For 16 elemental crystals I give here the mean nearest-neighbour distance and Fermi velocity. The values come from my own calculations with revPBE, run in GPAW 26.7.0.

```
crystal   mean nearest-neighbour distance (Å)  mean Fermi velocity (×10⁵ m/s)
Ti (bcc)                                2.837                             2.8
Fe (fcc)                                2.495                             3.4
Pt (hcp)                                2.776                             3.5
Mn (fcc)                                2.495                             3.9
Nb (hcp)                                2.878                             4.8
Nb (bcc)                                2.876                             5.4
Ta (fcc)                                3.000                             5.5
Rh (fcc)                                2.727                             5.7
Ta (bcc)                                2.889                             5.8
Pt (bcc)                                2.749                             6.6
Mo (bcc)                                2.744                             7.6
Ir (fcc)                                2.742                             7.7
W (bcc)                                 2.764                             7.9
Cu (fcc)                                2.596                            10.8
Au (bcc)                                2.895                            13.6
Ag (fcc)                                2.964                            13.8
```

The mean nearest-neighbour distance does not follow the Fermi velocity in any clear way here.